We calculated the work function and density of states near the Fermi level for 8 films with (001) faces using r2SCAN+rVV10 in the unnamed plane-wave code, and the results are gathered in the table. The geometries used here come from an earlier relaxation with PBEsol, not with the method that produced the tabulated values.

| crystal | crystal structure | film | work function (eV) | DOS within 0.2 eV of the Fermi level (states/eV per atom) |
|---|---|---|---|---|
| Ti2CrN3(001) | Immm | 13.1 Å | 3.380 | 0.3 |
| LaMnSi2(001) | Cmcm | 6.0 Å | 3.529 | 0.3 |
| CoNiSiGe(001) | P2_1 | 13.6 Å | 4.635 | 0.4 |
| Ni2SiGe(001) | P2_1 | 4.6 Å | 4.698 | 0.4 |
| CoNiSi2(001) | P2_1 | 8.8 Å | 4.808 | 0.5 |
| Co2Cu(001) | P2/m | 6.1 Å | 4.982 | 0.7 |
| Co3B(001) | Pnma | 4.3 Å | 5.020 | 0.7 |
| Cu3Pd(001) | – | 14 Å, Pd at the surface | 5.185 | 0.4 |

The density of states near the Fermi level mostly follows the work function. Crystals whose work function is larger generally show a higher density of states near the Fermi level. Cu3Pd(001) runs against this trend. Its work function is larger than that of CoNiSi2(001) (5.185 eV against 4.808 eV), yet its density of states near the Fermi level is lower (0.4 states/eV per atom against 0.5 states/eV per atom). Among these crystals, 4 contain cobalt. Their mean work function is 4.861 eV, while the rest have a mean work function of 4.198 eV.